## Electron affinity, minimum direct gap and ionisation energy of films with (11-20) faces

This entry recorded the electron affinity, minimum direct gap and ionisation energy of 13 films with (11-20) faces. All values were calculated at the optB88-vdW level with SIESTA. Before these calculations, all structures had been relaxed using PBE.

| crystal | crystal structure | film | electron affinity (eV) | minimum direct gap (eV) | ionisation energy (eV) |
|---|---|---|---|---|---|
| LiScS2(11-20) | R-3m | 3.7 Å | 3.473 | 2.9 | 6.347 |
| LiGaSe2(11-20) | R3m | 4.1 Å | 3.631 | 2.7 | 6.277 |
| Si5Ge(11-20) | P3m1 | 3.9 Å, H-capped | 3.072 | 2.2 | 5.293 |
| Al5Sb2P3(11-20) | R3m | 4.1 Å | 3.597 | 2.0 | 5.555 |
| AlGa2SbAs2(11-20) | P3m1 | 4.2 Å | 3.663 | 1.6 | 5.215 |
| AlCuO2(11-20) | P6_3/mmc | 7.2 Å | 3.493 | 1.6 | 5.103 |
| Cd2TeSe(11-20) | R3m | 9.1 Å | 4.202 | 1.4 | 5.584 |
| ZnSiN2(11-20) | R3m | 7.6 Å | 4.439 | 1.3 | 5.721 |
| GaInAs2(11-20) | P3m1 | 6.3 Å | 4.387 | 1.3 | 5.286 |
| ZrSiC2(11-20) | P6_3mc | 6.6 Å | 2.723 | 1.0 | 3.426 |
| SrZn2As2(11-20) | P-3m1 | 8.5 Å | 3.037 | 0.9 | 3.956 |
| Ga2SbAs(11-20) | R3m | 8.5 Å | 4.011 | 0.8 | 4.797 |
| Bi(11-20) | R-3m | 6.9 Å | 4.259 | 0.5 | 4.488 |

The largest minimum direct gap was calculated for LiScS2(11-20), at 2.9 eV, and the smallest minimum direct gap for Bi(11-20), at 0.5 eV. The crystals with the larger minimum direct gap generally also had the higher ionisation energy. Compared with ZnSiN2(11-20), Si5Ge(11-20) had a larger minimum direct gap, 2.2 eV against 1.3 eV, but a lower ionisation energy, 5.293 eV against 5.721 eV, contrary to the tendency. Another exception was found for AlCuO2(11-20) and GaInAs2(11-20). Although AlCuO2(11-20) had the larger minimum direct gap, at 1.6 eV compared with 1.3 eV for GaInAs2(11-20), its ionisation energy (5.103 eV) was lower than that of GaInAs2(11-20) (5.286 eV).